Work function and density of states near the Fermi level of films with (001) faces

Below are work function and density of states near the Fermi level of 12 films with (001) faces. All values were calculated with LDA using CP2K 2026.2. The crystal structures had been relaxed with PBE before these calculations.

| crystal | crystal structure | film | work function (eV) | DOS within 0.2 eV of the Fermi level (states/eV per atom) |
|---|---|---|---|---|
| V2Cl(001) | C222 | 11.5 Å | 4.883 | 1.728 |
| Ti3Al2Ga(001) | P2/m | 6.9 Å | 4.505 | 1.298 |
| CoB(001) | Pnma | 7.8 Å | 5.260 | 0.810 |
| ScZn2(001) | I4_1/amd | 11.8 Å | 3.620 | 0.784 |
| Ni2CuSn(001) | Cmcm | 6.5 Å | 4.881 | 0.621 |
| TiSiGe(001) | P2/c | 9.1 Å | 4.781 | 0.593 |
| TiSi2(001) | Fddd | 10.7 Å | 3.957 | 0.583 |
| Mg2Zn(001) | C2/c | 7.5 Å | 4.023 | 0.421 |
| Ga2Ni3Sn2(001) | C2/m | 9.8 Å | 4.473 | 0.359 |
| YB12(001) | Fm-3m | 7.5 Å | 5.477 | 0.322 |
| MoP4(001) | C2/c | 11.0 Å | 5.280 | 0.317 |
| TiC(001) | rock salt | 6.5 Å | 4.869 | 0.194 |

The work function ranges from 3.620 eV for ScZn2(001) to 5.477 eV for YB12(001). Work function and density of states near the Fermi level look unrelated across these entries.